### Crystals that contain arsenic: minimum direct gap, effective electron mass and density

This table summarizes minimum direct gap, effective electron mass and density of 16 crystals that contain arsenic, as computed at the r2SCAN+rVV10 level with the unnamed code. Mean atomic mass is derived from composition, not from the calculations.

| crystal | structure | minimum direct gap (eV) | electron mass (mₑ) | density (g/cm³) | mean atomic mass (u) |
|---|---|---|---|---|---|
| LuPbAsI2 | P-6m2 | 1.220 | 1.173 | 5.42 | 142.18 |
| RbPb2AsBr2 | P-6m2 | 0.425 | 0.167 | 6.18 | 122.43 |
| SnPbAs2 | R3m | 0.681 | 0.368 | 5.90 | 118.94 |
| ScPbAsI2 | P-6m2 | 1.211 | 0.995 | 4.68 | 116.18 |
| As2Te2Se | R-3m | 0.651 | 0.099 | 6.04 | 96.80 |
| As4Te4SeS | P2/m | 0.739 | 0.103 | 5.85 | 92.11 |
| SnAsBr | P3m1 | 1.136 | 0.382 | 5.32 | 91.18 |
| In3As2P | Imm2 | 0.413 | 0.030 | 5.34 | 87.55 |
| AlGa2SbAs2 | Pm | 0.657 | 0.080 | 4.95 | 73.01 |
| Ga4SbAsP2 | I-42m | 1.001 | 0.110 | 4.94 | 67.19 |
| Al2GaSbAs2 | P3m1 | 0.313 | 0.073 | 4.43 | 65.88 |
| Al3GaInAs5 | R3m | 0.958 | 0.101 | 4.48 | 64.01 |
| Al4SbAsP2 | I-42m | 1.374 | 0.275 | 3.31 | 45.82 |
| Li2BiAsO6 | R3 | 2.314 | 0.507 | 6.11 | 39.38 |
| Ga2B2AsN3 | Pmm2 | 1.392 | 0.363 | 4.07 | 34.75 |
| AsPO4 | Pnma | 5.527 | 1.207 | 3.79 | 28.32 |

A larger effective electron mass mostly goes with a larger minimum direct gap, though not in every case. This does not hold for RbPb2AsBr2 and Al3GaInAs5: RbPb2AsBr2 has the larger effective electron mass (0.167 mₑ against 0.101 mₑ), but its minimum direct gap is smaller (0.425 eV against 0.958 eV). A further exception is SnPbAs2: its effective electron mass of 0.368 mₑ is larger than the 0.110 mₑ of Ga4SbAsP2, yet its minimum direct gap of 0.681 eV is smaller than that of Ga4SbAsP2 (1.001 eV). On average, minimum direct gap is 2.079 eV for the 4 crystals that contain phosphorus and 0.975 eV for the rest.